The table lists mean nearest-neighbour distance, surface energy and work function for 14 films with (110) faces, calculated with PBEsol in the unnamed code.

<table>
<tr><th>crystal</th><th>crystal structure</th><th>film</th><th>mean nearest-neighbour distance (Å)</th><th>surface energy (J/m²)</th><th>work function (eV)</th></tr>
<tr><td>YPtSb(110)</td><td>half-Heusler</td><td>13.9 Å</td><td>2.76</td><td>1.3</td><td>3.62</td></tr>
<tr><td>EuB6(110)</td><td>Pm-3m</td><td>14.6 Å</td><td>1.85</td><td>3.2</td><td>5.05</td></tr>
<tr><td>AlPd(110)</td><td>P2_13</td><td>10.3 Å</td><td>2.52</td><td>1.9</td><td>4.60</td></tr>
<tr><td>Al5Ni2PtRu2(110)</td><td>P4/mmm</td><td>4.3 Å</td><td>2.48</td><td>2.0</td><td>4.85</td></tr>
<tr><td>Al5Fe3(110)</td><td>P4/mmm</td><td>8.3 Å</td><td>2.44</td><td>2.1</td><td>4.63</td></tr>
<tr><td>NdB6(110)</td><td>Pm-3m</td><td>5.8 Å</td><td>1.85</td><td>3.0</td><td>5.02</td></tr>
<tr><td>Ag8Au(110)</td><td>I4/mmm</td><td>6.1 Å</td><td>2.84</td><td>1.2</td><td>4.43</td></tr>
<tr><td>FeNi(110)</td><td>P4/mmm</td><td>3.5 Å</td><td>2.39</td><td>2.7</td><td>4.73</td></tr>
<tr><td>RuOsB4(110)</td><td>Pmm2</td><td>12.2 Å</td><td>1.91</td><td>2.4</td><td>5.47</td></tr>
<tr><td>Zr3AlIn2(110)</td><td>P4/mmm</td><td>8.7 Å</td><td>2.98</td><td>1.5</td><td>3.90</td></tr>
<tr><td>TiSiGe(110)</td><td>Fdd2</td><td>4.2 Å</td><td>2.53</td><td>1.6</td><td>4.53</td></tr>
<tr><td>NbP(110)</td><td>I4_1md</td><td>3.5 Å</td><td>2.44</td><td>2.4</td><td>4.34</td></tr>
<tr><td>ScVSi4(110)</td><td>F222</td><td>4.1 Å</td><td>2.51</td><td>1.4</td><td>3.77</td></tr>
<tr><td>ThPdSn(110)</td><td>half-Heusler</td><td>7.1 Å</td><td>2.81</td><td>1.5</td><td>3.57</td></tr>
</table>

Surface energy: maximum 3.2 J/m² (EuB6(110)), minimum 1.2 J/m² (Ag8Au(110)). The table shows a tendency toward a smaller mean nearest-neighbour distance in crystals with a higher surface energy. The tendency does not hold for Zr3AlIn2(110) and YPtSb(110). Although the surface energy of Zr3AlIn2(110) (1.5 J/m²) is higher than that of YPtSb(110) (1.3 J/m²), its mean nearest-neighbour distance (2.98 Å) is larger than that of YPtSb(110) (2.76 Å). The mean surface energy is 2.9 J/m² among the 3 crystals that contain boron and 1.8 J/m² among the others.